**Change in volume per atom and distance to the site's neighbours of titanium-doped crystals that contain aluminium, calculated values**

The following table gives the change in volume per atom and distance to the site's neighbours for 6 titanium-doped crystals that contain aluminium. These values come from PBE calculations carried out in GPAW.

| crystal | crystal structure | defect | change in volume (%) | mean distance to neighbours (Å) |
|---|---|---|---|---|
| Al2Ga3As5 | R3m | Ti-doped, cell of 30 atoms | 0.9 | 2.5196 |
| AlGa5As6 | P3m1 | Ti-doped, cell of 36 atoms | 0.9 | 2.5089 |
| BaAlSiH | P3m1 | Ti-doped, +0.5% biaxial strain in the (0001) plane, cell of 36 atoms | 0.3 | 1.8111 |
| BaHfAl4 | F-43m | Ti-doped, cell of 24 atoms | 0.1 | 3.3576 |
| Na2Al2SiGe | P4mm | Ti-doped, cell of 24 atoms | -0.1 | 3.2340 |
| Al2B3P5 | R3m | Ti-doped, cell of 30 atoms | -1.6 | 2.3297 |

In this table, the change in volume per atom and the distance to the site's neighbours vary largely independently of each other.